**Computed electron affinity, ionisation energy and minimum direct gap of sheets that contain sulfur**

The table below lists the electron affinity, ionisation energy and minimum direct gap of 11 sheets that contain sulfur. All values were calculated with r2SCAN in VASP. The calculations rest on crystal structures obtained beforehand by relaxation with PBEsol.

```
crystal,electron affinity (eV),ionisation energy (eV),minimum direct gap (eV)
ZrS3,4.8,6.23,1.5
CdSnAs2S6,4.5,5.85,1.7
TiSnS4,6.3,6.64,1.0
NbReS4,4.5,5.97,1.6
HfSnS4,6.2,6.86,1.4
GeS,3.1,4.71,1.8
ZrSnS4,6.2,6.85,1.3
HfMoSnS6,5.6,5.84,0.3
Zr3SnS8,6.4,6.81,0.4
NbSI2,4.7,5.48,0.7
Sb4Te3S3,4.8,4.98,0.3
```

The table shows a tendency for the electron affinity to increase along with the ionisation energy, such that crystals with a higher ionisation energy mostly have a larger electron affinity. A counterexample is provided by CdSnAs2S6 and Sb4Te3S3. With an ionisation energy of 5.85 eV, CdSnAs2S6 exceeds the 4.98 eV of Sb4Te3S3 in this respect, yet its electron affinity is smaller: 4.5 eV, as opposed to 4.8 eV for Sb4Te3S3. A comparison of averages gives a mean electron affinity of 5.9 eV for the 6 crystals that contain tin, against 4.4 eV for all other entries.